Computed density and volume per atom for crystals that contain carbon

Below are calculated density and volume per atom for 7 crystals that contain carbon. The values come from r2SCAN+D3(BJ) calculations run in VASP. The column for mean atomic mass is derived from the formula alone.

```
crystal,structure,mean atomic mass (u),density (g/cm³),volume per atom (Å³)
BiC,rock salt,110,11.15,16.5
HfMoC2,P4/mmm,75,11.08,11.2
SiC,wurtzite,20,3.26,10.2
Si8HC8,Pm,19,3.23,9.7
CF4,P1,18,2.01,14.6
PH12C6SN3,R3m,8,1.56,8.7
H4C,P1,3,0.53,10.1
```

The ranking by density and the ranking by mean atomic mass are identical, without exception. Of the entries, 3 contain hydrogen. Their mean density is 1.77 g/cm³, compared with 6.88 g/cm³ for the remainder. In the table, H4C has the lowest density, 0.53 g/cm³, and BiC the highest, 11.15 g/cm³.